Calculated values (PBEsol, GPAW) of the density, bulk modulus and volume per atom are tabulated for 8 crystals of space group I4/mmm.

```
crystal,density (g/cm³),bulk modulus (GPa),volume per atom (Å³)
HfH2,11.76,157.36,8.493
TaAs2,11.20,160.32,16.344
NiCuSn,9.25,140.38,14.417
NbAs2,8.24,153.66,16.307
V2Al,5.13,158.88,13.912
Cs2Cd2Br5Cl,4.80,30.80,32.051
SrCa2F6,3.67,81.98,14.181
Ca4As2O,3.48,61.48,22.223
```

A higher bulk modulus tends to go with a higher density, though not in every case. An exception is V2Al: its bulk modulus is higher than that of NiCuSn (158.88 GPa against 140.38 GPa), yet its density is lower (5.13 g/cm³ against 9.25 g/cm³). Similar bulk modulus, different density: TaAs2 has 160.32 GPa and 11.20 g/cm³, V2Al has 158.88 GPa and 5.13 g/cm³.